**Films with (11-20) faces: calculated minimum direct gap and electron affinity**

We calculate the minimum direct gap and electron affinity of 9 films with (11-20) faces with rSCAN in VASP 6.6.1, and the table below gives the results. Before these calculations, PBEsol relaxes all crystal structures.

| crystal | crystal structure | film | minimum direct gap (eV) | electron affinity (eV) |
|---|---|---|---|---|
| Al2AsP(11-20) | R3m | 5.9 Å | 0.511 | 5.203 |
| B2SbAs(11-20) | R3m | 7.1 Å | 1.027 | 4.673 |
| BiSb(11-20) | R3m | 8.9 Å | 0.414 | 4.294 |
| ZnHgSeS(11-20) | P3m1 | 4.0 Å | 2.196 | 3.829 |
| Al2SbP(11-20) | R3m | 4.1 Å | 2.160 | 3.730 |
| Zn2TeS(11-20) | P3m1 | 8.1 Å | 2.461 | 3.303 |
| Al2PN(11-20) | P3m1 | 3.5 Å | 3.055 | 3.077 |
| Mg4TeS3(11-20) | P3m1 | 4.2 Å | 3.071 | 3.031 |
| LiAlO2(11-20) | R-3m | 7.0 Å | 3.850 | 2.127 |

In most cases, a larger minimum direct gap goes with a smaller electron affinity. Al2AsP(11-20) and BiSb(11-20) go against this tendency: Al2AsP(11-20) has the larger minimum direct gap (0.511 eV against 0.414 eV), yet its electron affinity is larger, 5.203 eV against 4.294 eV.